This table holds calculated volume per atom and density for 18 crystals of space group I4/mmm that contain bismuth. The method is PBE, and the program is VASP 6.6.1. Mean atomic mass comes from the formula, not from the calculations.

| crystal | volume per atom (Å³) | mean atomic mass (u) | density (g/cm³) |
|---|---|---|---|
| Ge2BiO2 | 19.4 | 77.2 | 6.61 |
| BiSb2O2 | 20.1 | 96.9 | 8.01 |
| Si3Bi2Te2 | 29.2 | 108.2 | 6.14 |
| Sn2Bi3O3 | 25.4 | 114.0 | 7.45 |
| Lu2BiN2 | 19.4 | 117.4 | 10.03 |
| Cd2BiSb2 | 28.5 | 135.5 | 7.90 |
| Bi2Te2O | 32.7 | 137.8 | 6.99 |
| Pd2Bi | 19.1 | 140.6 | 12.23 |
| CaBi2 | 36.6 | 152.7 | 6.92 |
| Bi5O2 | 25.2 | 153.8 | 10.14 |
| Ta2Bi2O | 22.6 | 159.2 | 11.69 |
| Bi2Te3 | 32.5 | 160.2 | 8.18 |
| PdBi2 | 25.7 | 174.8 | 11.29 |
| CsBi3 | 36.5 | 190.0 | 8.65 |
| W3Bi | 18.0 | 190.1 | 17.59 |
| Os3Bi | 16.5 | 194.9 | 19.59 |
| Ir3Bi | 17.0 | 196.4 | 19.14 |
| Bi | 31.8 | 209.0 | 10.93 |

Of all entries, Os3Bi has the highest density (19.59 g/cm³) and Si3Bi2Te2 the lowest (6.14 g/cm³). Crystals with a higher mean atomic mass mostly have a higher density as well. CsBi3 and Pd2Bi break the pattern. The mean atomic mass of CsBi3 is higher (190.0 u against 140.6 u), but its density is lower (8.65 g/cm³ against 12.23 g/cm³). Although its atoms are heavier, CsBi3 is less dense than Pd2Bi. They take up more room, 36.5 Å³ per atom compared with 19.1 Å³, and since density is mean atomic mass over volume per atom, this decides it. Mean density: 7.10 g/cm³ for the 3 crystals that contain tellurium, 11.21 g/cm³ for the rest.